Films with (10-10) faces: computed band gap and ionisation energy

Below are the band gap and ionisation energy of 13 films with (10-10) faces. These were computed, not measured. We used PBE0@PBE as run in GPAW. We did not relax the structures here. That had been done earlier with PBEsol.

```
crystal            crystal structure                     film  band gap (eV)  ionisation energy (eV)
InN(10-10)                         –  12 Å, In at the surface            1.2                     6.2
GaIn3N4(10-10)                     –  12 Å, Ga at the surface            1.5                     6.5
NaS(10-10)                     P-62m                   17.6 Å            2.2                     4.7
Ga3AsP2(10-10)                     –  10 Å, As at the surface            2.3                     5.5
CdSe(10-10)                        –  15 Å, Se at the surface            2.5                     6.6
AlP(10-10)                  wurtzite                   13.4 Å            3.1                     6.5
ZnTe(10-10)                 wurtzite                   14.8 Å            3.2                     6.0
AlGa2N3(10-10)                     –   8 Å, Al at the surface            3.7                     6.7
AlInO3(10-10)               P6_3/mmc                    8.5 Å            3.8                     7.4
Rb2LiRhCl6(10-10)              P-3m1                    6.0 Å            4.2                     6.7
ZnS(10-10)                  wurtzite                   13.1 Å            4.2                     7.2
BeO(10-10)                  wurtzite                    7.0 Å            8.0                     8.8
YF3(10-10)                     P-3m1                   10.2 Å           10.0                    11.1
```

The band gap was largest for YF3(10-10) (10.0 eV) and smallest for InN(10-10) (1.2 eV). Band gap and ionisation energy tended to rise together. A larger band gap usually came with a higher ionisation energy.

An exception appeared with ZnTe(10-10). Its band gap of 3.2 eV exceeded the 1.5 eV of GaIn3N4(10-10). Its ionisation energy of 6.0 eV was nonetheless lower than that of GaIn3N4(10-10), which was 6.5 eV. Likewise, NaS(10-10) did not follow the pattern when set against InN(10-10). Its band gap was larger: 2.2 eV compared with 1.2 eV. Its ionisation energy was nevertheless lower: 4.7 eV compared with 6.2 eV. The 3 crystals that contain nitrogen had a mean band gap of 2.1 eV. The others averaged 4.3 eV.